**Point defects in crystals that contain tungsten: change in volume per atom and substitution energy**

The table lists the change in volume per atom and substitution energy of 15 point defects in crystals that contain tungsten, calculated with PET-OMAD-S in UPET.

| crystal | crystal structure | defect | change in volume (%) | substitution energy (eV) |
|---|---|---|---|---|
| W5Si6Ge4 | Cm | Zn-doped, cell of 30 atoms | -0.17 | 0.382 |
| AgW4 | I4/mmm | In-doped, cell of 25 atoms | 0.84 | -0.660 |
| WMoSi4C6 | P3m1 | Bi-doped, cell of 48 atoms | 2.50 | 4.828 |
| HfWCN | P3m1 | Nb-doped, cell of 36 atoms | -0.48 | 0.016 |
| WMo2Si6 | C222 | Ga-doped, cell of 36 atoms | 0.42 | 0.264 |
| ReW2O9 | Cmmm | Ta-doped, cell of 24 atoms | 1.17 | -1.701 |
| IrWO5 | Amm2 | Nb-doped, cell of 28 atoms | 0.68 | -1.848 |
| TaWSi4 | Cmmm | V-doped, cell of 36 atoms | -1.05 | -0.182 |
| Ta2RuW | P4/mmm | Ti-doped, cell of 32 atoms | -0.43 | -0.282 |
| WMoSi3Ge | P4mm | Ga-doped, cell of 24 atoms | -0.01 | -0.073 |
| NbWCN | P3m1 | Mo-doped, cell of 36 atoms | -0.09 | -0.228 |
| Ti3WC2 | Ima2 | B-doped, cell of 24 atoms | 1.00 | 0.948 |
| WMoO6 | P4cc | V-doped, cell of 32 atoms | -0.64 | 0.617 |
| WSi2 | I4/mmm | Zn-doped, cell of 27 atoms | 0.90 | 3.437 |
| TaNb2Ru2W | P4mm | Hf-doped, cell of 24 atoms | 0.58 | -0.220 |

The change in volume per atom ranges from -1.05 % for V-doped TaWSi4 to 2.50 % for Bi-doped WMoSi4C6. The table shows no clear relation between substitution energy and change in volume per atom. The defects are neutral, and their energies are for atoms exchanged with the pure elements.